Below you'll find 7 phosphorus-doped crystals with their density of states near the Fermi level and change in volume per atom. These are calculated values. The method was PBEsol, run in VASP.

```
crystal,crystal structure,defect,DOS within 0.4 eV of the Fermi level (states/eV per atom),change in volume (%)
Si3C,P3m1,"P-doped, cell of 36 atoms",0.2,3.807
ZrHfAl4C5,R3m,"P-doped, cell of 33 atoms",0.1,3.577
TaSiC2,R3m,"P-doped, cell of 28 atoms",0.3,3.158
ZrHfC2,R-3m,"P-doped, cell of 28 atoms",0.2,2.940
Co9S8,Fm-3m,"P-doped, cell of 34 atoms",0.4,-0.107
BaRh2As2,I4/mmm,"P-doped, cell of 25 atoms",0.6,-0.721
SrMn2As2,P-3m1,"P-doped, cell of 30 atoms",0.8,-1.126
```

Crystals with a higher density of states near the Fermi level mostly have a smaller change in volume per atom. It is a tendency, not a strict rule. Compare P-doped Si3C with P-doped ZrHfAl4C5. P-doped Si3C has the higher density of states near the Fermi level of the two, 0.2 states/eV per atom against 0.1 states/eV per atom. Its change in volume per atom is still larger, 3.807 % against 3.577 %.

Averaged over the 4 crystals that contain carbon, the density of states near the Fermi level is 0.2 states/eV per atom. For the rest it is 0.6 states/eV per atom. The highest density of states near the Fermi level belongs to P-doped SrMn2As2, with 0.8 states/eV per atom. The lowest belongs to P-doped ZrHfAl4C5, with 0.1 states/eV per atom.